# Calculated volume per atom, maximum zone-centre phonon frequency without LO shift, minimum optical phonon frequency and density of crystals that contain gallium

The table lists the volume per atom, maximum zone-centre phonon frequency without LO shift, minimum optical phonon frequency and density of 13 crystals that contain gallium, all calculated with SevenNet-l3i5 in SevenNet 0.13.0.

```
crystal      structure  volume per atom (Å³)  max. phonon at Γ, no LO shift (cm⁻¹)  min. optical phonon at Γ (cm⁻¹)  density (g/cm³)
YGaBN3            P3m1                 11.87                                1047.6                             -285            4.931
Ga4SbN3           Amm2                 16.49                                 435.6                              -37            5.572
NaGaSO            P3m1                 17.76                                 421.2                              -38            3.290
GaHgO2            Cmmm                 18.51                                 645.9                              -28            6.779
YGa3Pt           I-4m2                 18.66                                 263.3                              -44            8.778
CaAl2Ga2          C2/m                 21.00                                 364.1                               46            3.693
EuAl3Ga          I-4m2                 21.46                                 352.1                              -38            4.683
GaIn4As4N         I4mm                 21.80                                 514.6                             -212            6.420
BaAl2Ga2          C2/m                 23.43                                 306.6                               43            4.688
Al2GaAs3         I-4m2                 23.74                                 365.0                               83            4.062
AlGa2As3          Imm2                 23.81                                 326.6                               81            4.546
GaIn3Sb2As2        R3m                 31.50                                 214.2                               17            5.321
AlGaCdTe4          I-4                 33.89                                 303.5                               48            5.037
```

In general, the minimum optical phonon frequency is higher where the volume per atom is larger, though not in every case. Compare GaIn4As4N with Ga4SbN3: a larger volume per atom for GaIn4As4N (21.80 Å³ against 16.49 Å³) comes with a lower minimum optical phonon frequency (-212 cm⁻¹ against -37 cm⁻¹). Averaged over the 3 crystals that contain nitrogen, the minimum optical phonon frequency is -178 cm⁻¹. For the remaining crystals it is 17 cm⁻¹. The minimum optical phonon frequency ranges from -285 cm⁻¹ for YGaBN3 to 83 cm⁻¹ for Al2GaAs3. EuAl3Ga and GaIn4As4N have nearly the same volume per atom, 21.46 Å³ and 21.80 Å³, but clearly different minimum optical phonon frequencies: -38 cm⁻¹ and -212 cm⁻¹. Phonon frequencies below zero in the table are imaginary frequencies. Their presence means the structure cannot be stable in this form.